Calculated maximum atomic spin moment and gap between filled and empty levels of point defects in crystals that contain oxygen

We calculated the maximum atomic spin moment and gap between filled and empty levels of 10 point defects in crystals that contain oxygen at the PBEsol level with the unnamed plane-wave code. The values are listed in the table below.

```
crystal    crystal structure                                             defect  max. spin moment of an atom (μB)  gap between filled and empty levels (eV)
In2O3                   R-3c                                             25% Cu                             0.914                                     0.246
YNbGe2O8                 I-4  Nb-on-Ge antisite (site 2 of 2), cell of 24 atoms                             0.229                                     0.000
CdSnO3                  Pnma                         Ga-doped, cell of 40 atoms                             0.100                                     0.000
AlHO2                   Pa-3                          F-doped, cell of 32 atoms                             0.118                                     0.000
Ti3SnO8                 Immm                                            12.5% N                             0.588                                     0.167
CaMo2PbO8                I-4                                           3.12% Cl                             0.357                                     0.472
SiO2                P4_12_12                                           12.5% Fe                             2.856                                     0.901
K2TaSbO6               Fm-3m         middle pair of N dopants, cell of 40 atoms                             1.114                                     0.417
ScInCdO4                 R3m                       Cd vacancy, cell of 48 atoms                             0.277                                     0.000
CaGe2O5                 Pbam                         Ga-doped, cell of 32 atoms                             0.170                                     0.000
```

On the whole, the gap between filled and empty levels tends to be larger where the maximum atomic spin moment is larger. In2O3 with 25% Cu and CaMo2PbO8 with 3.12% Cl depart from this trend: In2O3 with 25% Cu has the larger maximum atomic spin moment (0.914 μB against 0.357 μB), yet its gap between filled and empty levels is smaller (0.246 eV against 0.472 eV).